Computed bulk modulus, elastic constant C11 and Debye temperature, crystals of space group R-3m that contain oxygen

This table holds bulk modulus, elastic constant C11 and Debye temperature of 9 crystals of space group R-3m that contain oxygen, all worked out by calculation in UPET 0.3.1 with PET-OMat-S.

```
crystal     bulk modulus (GPa)  C11 (GPa)  elastic Debye temperature (K)
HfVO4                    250.2      397.6                            572
Al2CO                    183.1      354.9                            907
NiO                      177.7      292.4                            581
Co2Ni3O5                 177.5      284.2                            556
Mn2Ni3O5                 165.4      283.0                            574
Mg2ZnCdO4                146.3      258.4                            536
CuAg2O2                  121.2      173.9                            237
Li2Cr3SeO8               117.0      199.2                            608
YbMnO2                   109.6      207.2                            331
```

The lowest bulk modulus is that of YbMnO2, 109.6 GPa. The highest is that of HfVO4, 250.2 GPa. As a rule, though with exceptions, a crystal with a higher bulk modulus here also has a higher elastic constant C11. Not every pair follows the tendency. CuAg2O2 has a higher bulk modulus than YbMnO2 (121.2 GPa and 109.6 GPa), but its elastic constant C11 is lower (173.9 GPa and 207.2 GPa).